The table collects calculated distance to the site's neighbours and substitution energy for 10 point defects in crystals that contain antimony. The method was PBEsol, and the program CP2K 2026.2.

```
crystal     crystal structure                                                                defect  mean distance to neighbours (Å)  substitution energy (eV)
ZrHfSbAs               P6_3mc                                            Ta-doped, cell of 32 atoms                           2.7662                      2.05
AlBSb2                    R3m                                            Hg-doped, cell of 28 atoms                           2.7138                      0.66
PtSb2                    Pa-3                                            In-doped, cell of 24 atoms                           2.7717                      0.65
CaSb2                    Cmcm                                            Ga-doped, cell of 24 atoms                           3.0962                      0.41
InCdSbTe                  R3m                                            Bi-doped, cell of 28 atoms                           2.9026                      0.33
AlGaIn2Sb4               Pmm2                                            Mg-doped, cell of 32 atoms                           2.7951                      0.00
AlNi2AuSb2                R3m                                            Sn-doped, cell of 24 atoms                           2.5737                     -0.01
CdSnSb2                 I-42d  Al-doped, +0.75% biaxial strain in the (001) plane, cell of 32 atoms                           2.7311                     -0.04
KSb                    P2_1/c                                            Sr-doped, cell of 32 atoms                           3.6890                     -0.24
GaIn4SbP4                 R3m                                             O-doped, cell of 30 atoms                           2.2519                     -0.92
```

The substitution energy and the distance to the site's neighbours of these crystals do not appear to be related in any clear way. Looking down the column for distance to the site's neighbours, we find the largest value for Sr-doped KSb (3.6890 Å) and the smallest for O-doped GaIn4SbP4 (2.2519 Å). The defects are neutral, and their energies refer to atoms exchanged with the pure elements.